For 17 crystals that contain cadmium, the Debye temperature, longitudinal speed of sound and shear modulus were calculated with MACE-MPA-0 using MACE 0.3.16, and the results are given below.

```
crystal             elastic Debye temperature (K)  longitudinal speed of sound (km/s)  shear modulus (GPa)
CdCu2GeTe4 (P1)                            153.57                                 3.1                   12
Mg3Cd3SeS5 (P31m)                          231.11                                 4.4                   15
Cd3AsP (Cmme)                              188.05                                 3.5                   16
MgCd (Pmma)                                210.36                                 3.4                   16
Al2Cd3HgPd2 (Pm)                           183.60                                 3.1                   19
Cd2SeSO8 (C2/m)                            308.84                                 4.3                   23
Sc2CdSi2O8 (P-3c1)                         357.07                                 5.8                   23
Li2CdSi2Sn (R3m)                           287.66                                 4.3                   23
Cd4TeSe2S (Pmmm)                           215.38                                 3.5                   23
Cd2MoSiO7 (Cm)                             349.55                                 5.2                   31
CdIrO3 (Cmcm)                              295.31                                 4.4                   40
AlInCdO4 (R3m)                             382.77                                 5.8                   42
ZnCdSn4O10 (Amm2)                          376.93                                 5.6                   44
AlCdNO (Pmc2_1)                            421.19                                 5.9                   48
MgGa4CdO8 (R3m)                            466.54                                 6.4                   56
CdAs2O6 (P-31m)                            477.35                                 6.1                   60
Mg2Zn3CdO6 (Pmmm)                          496.08                                 6.4                   63
```

Taking the 10 crystals that contain oxygen separately, their mean longitudinal speed of sound is 5.6 km/s, compared with 3.6 km/s for the remaining crystals. As a tendency, the longitudinal speed of sound increases with the Debye temperature, so crystals with a higher Debye temperature mostly show a higher longitudinal speed of sound. Cd2SeSO8 and Mg3Cd3SeS5 break the pattern. The Debye temperature is 308.84 K for Cd2SeSO8 and 231.11 K for Mg3Cd3SeS5, yet the longitudinal speed of sound of Cd2SeSO8, 4.3 km/s, is lower than the 4.4 km/s of Mg3Cd3SeS5.